What follows is a table of 17 crystals with the rock-salt structure together with their lattice parameter a and Debye temperature, each value calculated with r2SCAN in GPAW 26.7.0.

```
crystal  a (Å)  elastic Debye temperature (K)
SiGe      5.21                            347
SnTe      6.36                            229
SiSn      5.62                            269
ZnO       4.27                            501
TiC       4.33                            958
GeC       4.35                            651
ScBi      6.01                            239
MnS       5.23                            415
YS        5.52                            389
HfC       4.65                            560
KF        5.31                            330
GaAs      5.33                            278
LaBi      6.66                            194
TaC       4.47                            589
GeTe      5.96                            299
SnBi      6.31                            183
GeS       5.38                            423
```

Of the crystals in the table, TiC has the highest Debye temperature, at 958 K, and SnBi the lowest Debye temperature, at 183 K. Across the table, crystals with a higher Debye temperature mostly have a smaller lattice parameter a, although the link is not strict. The tendency does not hold for GeS and SiGe. Here the crystal with the higher Debye temperature is GeS (423 K against 347 K), but the lattice parameter a of GeS (5.38 Å) is larger than that of SiGe (5.21 Å).